Below are the density of states near the Fermi level, volume per atom, formation energy and net spin moment per atom of 10 crystals that contain gallium. None of these values is measured: each was calculated with PBEsol, using the unnamed plane-wave code.

```
crystal	structure	DOS within 0.2 eV of the Fermi level (states/eV per atom)	volume per atom (Å³)	formation energy (eV/atom)	net moment per atom (μB)
BaTiGa4	P6/mmm	0.84	20.899	-0.3356	0.2
NbMnGa2	Pmn2_1	0.58	14.526	-0.1727	0.5
TiGa2	P6/mmm	0.89	15.264	-0.3419	0.1
Mn2GaCo4Ge	R-3m	0.41	11.223	-0.2646	1.1
Li2VGaO4	C2/m	0.34	8.832	-2.1365	0.2
MnGaFeAs	P2_1	0.66	12.566	-0.1758	0.7
GaFe6Sn	P-6m2	0.55	12.370	-0.0377	1.6
Mn2GaCo4Si	R-3m	0.38	10.943	-0.3708	1.1
GaCo3Ge2	P6/mmm	0.83	13.427	-0.3082	0.1
Mn2GaCo4Pb	R-3m	0.47	12.376	0.0286	1.1
```

On the whole, the volume per atom is larger where the density of states near the Fermi level is higher. TiGa2 and BaTiGa4 go against this tendency. The density of states near the Fermi level is higher for TiGa2 (0.89 states/eV per atom) than for BaTiGa4 (0.84 states/eV per atom), whereas the volume per atom of TiGa2, 15.264 Å³, is smaller than that of BaTiGa4, 20.899 Å³.